Computed mean nearest-neighbour distance and formation energy in crystals that contain nickel

Shown below are 11 crystals that contain nickel with their mean nearest-neighbour distance and formation energy. All values were calculated with PBEsol using VASP.

| crystal | structure | mean nearest-neighbour distance (Å) | formation energy (eV/atom) |
|---|---|---|---|
| Pr2TiNiO6 | Fm-3m | 2.0703 | −2.7619 |
| Ti2MnNiO6 | R3 | 1.9059 | −2.3201 |
| NiPd3Pt2Si3 | Amm2 | 2.4032 | −0.7175 |
| NiIrSi | Amm2 | 2.3228 | −0.4880 |
| NbGa2Ni9 | P4/mmm | 2.4945 | −0.3578 |
| Al4NiRu | R-3m | 2.4630 | −0.3498 |
| Al2Ni | CdI2 type | 2.4540 | −0.3124 |
| Co3Ni | I4/mmm | 2.4430 | 0.0062 |
| CoNi3 | Cu3Au type | 2.4491 | 0.0143 |
| Co3NiIr2 | C2/m | 2.5018 | 0.0467 |
| NiCu2Ir2Ru3 | C222 | 2.5968 | 0.1668 |

Among these crystals, the formation energy is highest for NiCu2Ir2Ru3 and lowest for Pr2TiNiO6, at 0.1668 eV/atom and −2.7619 eV/atom respectively. On the whole, the formation energy and the mean nearest-neighbour distance rise together: where the formation energy is higher, the mean nearest-neighbour distance is mostly larger too. The trend does not hold everywhere. Compared with NbGa2Ni9, Co3Ni has a higher formation energy (0.0062 eV/atom against −0.3578 eV/atom), but its mean nearest-neighbour distance is smaller (2.4430 Å against 2.4945 Å). The same holds for CoNi3 and Al4NiRu: although CoNi3 has a higher formation energy, 0.0143 eV/atom compared with −0.3498 eV/atom, its mean nearest-neighbour distance (2.4491 Å) is smaller than that of Al4NiRu (2.4630 Å). Taking the 3 crystals that contain cobalt as a group, their mean formation energy is 0.0224 eV/atom. The remaining crystals average −0.8926 eV/atom.